## Results for films that contain aluminium: ionisation energy, electron affinity and minimum direct gap

Below are the ionisation energy, electron affinity and minimum direct gap of 17 films that contain aluminium. All values come from calculations with HSE06@PBE in GPAW 26.7.0. Before these calculations, the structures had been relaxed with r2SCAN.

```
crystal	crystal structure	film	ionisation energy (eV)	electron affinity (eV)	minimum direct gap (eV)
CaLaAlO4(100)	I4mm	7.4 Å	5.9	1.38	4.675
AlN(001)	rock salt	18.2 Å	5.5	1.12	4.423
Li3AlGa2Se3S3(010)	Cm	11.0 Å	6.3	3.30	3.252
Al4GaP5(100)	Imm2	3.9 Å	6.5	3.45	3.088
AlGa2AsP2(11-20)	P3m1	3.9 Å	6.1	3.40	2.810
AlGa3As2P2(010)	Cm	3.9 Å	5.9	3.41	2.716
Al3As2P(100)	I-4m2	8.0 Å	5.9	3.94	2.408
AlGaAsP(11-20)	P3m1	7.9 Å	5.8	3.46	2.388
Al5AsP4(100)	Imm2	7.8 Å	6.1	3.99	2.203
GaAlAs2(11-20)	R3m	8.0 Å	5.5	3.78	2.163
Al2Ga2AsP3(010)	Cm	9.8 Å	5.8	4.20	1.994
AlInTl2Se4(100)	I-42m	8.0 Å	6.4	4.72	1.721
Al4SbAs3(010)	Cm	10.3 Å	5.5	4.21	1.602
Al2GaAs3(010)	Imm2	6.1 Å	5.6	4.60	1.406
AlGa2Sb3(100)	Imm2	8.7 Å	4.9	3.69	1.343
AlInAs2(11-20)	R3m	6.3 Å	5.5	4.47	1.190
AlGa4As4P(100)	Imm2	6.0 Å	5.6	4.64	1.179
```

As a tendency, a larger electron affinity goes with a smaller minimum direct gap. A few crystals may depart from it. An exception can be seen in Al2Ga2AsP3(010) and AlGa2Sb3(100). With an electron affinity of 4.20 eV against 3.69 eV, Al2Ga2AsP3(010) has the larger electron affinity, and still its minimum direct gap is larger: 1.994 eV against 1.343 eV for AlGa2Sb3(100).